Data for crystals of space group R-3m that contain sulfur: elastic constant C44, heat capacity at 300 K, mean nearest-neighbour distance and band gap

The table lists the elastic constant C44, heat capacity at 300 K, mean nearest-neighbour distance and band gap of 13 crystals of space group R-3m that contain sulfur, calculated with PBEsol in VASP.

\begin{tabular}{lrrrr}
\hline
crystal & C44 (GPa) & isobaric heat capacity at 300 K (J/(K·mol of atoms)) & mean nearest-neighbour distance (Å) & band gap (eV) \\
\hline
KYS2 & 28.7 & 24 & 2.8415 & 2.2 \\
KLuS2 & 30.9 & 24 & 2.7968 & 2.1 \\
RbLaS2 & 22.1 & 24 & 3.0010 & 2.5 \\
RbYS2 & 28.2 & 24 & 2.8769 & 2.2 \\
RbScS2 & 32.8 & 24 & 2.7561 & 1.6 \\
PbSnS2 & 52.3 & 25 & 2.8942 & 0.0 \\
RbLuS2 & 30.4 & 24 & 2.8324 & 2.1 \\
CdPb3S4 & 35.7 & 25 & 2.8642 & 0.5 \\
NaScS2 & 32.2 & 23 & 2.6419 & 1.6 \\
Bi4S3 & 28.1 & 25 & 2.8686 & 0.0 \\
LiYS2 & 24.5 & 24 & 2.6921 & 1.7 \\
NaLaS2 & 21.0 & 24 & 2.8902 & 2.5 \\
LuTlS2 & 32.4 & 24 & 2.7913 & 1.0 \\
\hline
\end{tabular}

The elastic constant C44 ranges from 21.0 GPa for NaLaS2 to 52.3 GPa for PbSnS2. The table shows a broad inverse relation between elastic constant C44 and band gap: a higher elastic constant C44 usually accompanies a smaller band gap. A deviation: KLuS2 has elastic constant C44 30.9 GPa and band gap 2.1 eV, while Bi4S3 has elastic constant C44 28.1 GPa and band gap 0.0 eV. Although the elastic constant C44 of KLuS2 is higher, its band gap is larger. Down the group, the elastic constant C44 decreases at each step: RbScS2 32.8 GPa, RbYS2 28.2 GPa, RbLaS2 22.1 GPa. RbYS2 (elastic constant C44 28.2 GPa) and Bi4S3 (elastic constant C44 28.1 GPa) are nearly equal in elastic constant C44 but not in band gap, which is 2.2 eV for RbYS2 and 0.0 eV for Bi4S3.